# Results for magnesium vacancies: outward shift of the neighbours and maximum shift of a host atom

Using UPET at the PET-MAD-S 1.6 level, we calculated the outward shift of the neighbours and maximum shift of a host atom of 15 magnesium vacancies. The results are tabulated below.

```
crystal,crystal structure,defect,mean outward shift of neighbours (Å),max. shift of a host atom (Å)
MgCu2,cubic Laves,"Mg vacancy, cell of 23 atoms",-0.02,0.22
LuMg,CsCl type,"Mg vacancy, cell of 31 atoms",-0.10,0.10
MgPtSb,half-Heusler,"Mg vacancy, cell of 23 atoms",0.03,0.06
LuMgGa3In3,P-4m2,"Mg vacancy, cell of 31 atoms",-0.08,0.21
Li3Mg3Ag2,Amm2,"Mg vacancy (site 2 of 2), cell of 31 atoms",-0.10,0.58
MgSnAs2,R3m,"Mg vacancy, cell of 27 atoms",-0.36,0.45
MgAu,CsCl type,"Mg vacancy, cell of 31 atoms",-0.07,0.07
MgS,rock salt,"Mg vacancy, cell of 31 atoms",0.07,0.07
MgAuSn,half-Heusler,"Mg vacancy, cell of 23 atoms",0.02,0.07
MgAl3,Cmmm,"Mg vacancy, cell of 31 atoms",-0.07,0.16
MgZnTe2,P3m1,"Mg vacancy, cell of 35 atoms",-0.24,0.27
MgTl,CsCl type,"Mg vacancy, cell of 31 atoms",-0.15,0.15
MgTe,rock salt,"Mg vacancy, cell of 53 atoms",0.08,0.08
Mg,hcp,"Mg vacancy, cell of 35 atoms",-0.03,0.03
MgRh,CsCl type,"Mg vacancy, cell of 31 atoms",-0.08,0.08
```

As a rule, though not in every case, the maximum shift of a host atom is smaller where the outward shift of the neighbours is larger. The Mg vacancy in MgTe and the Mg vacancy in Mg go against this tendency. The Mg vacancy in MgTe has the larger outward shift of the neighbours (0.08 Å against -0.03 Å), yet its maximum shift of a host atom is larger (0.08 Å against 0.03 Å). In terms of maximum shift of a host atom, the extremes are the Mg vacancy in Li3Mg3Ag2 (0.58 Å) and the Mg vacancy in Mg (0.03 Å).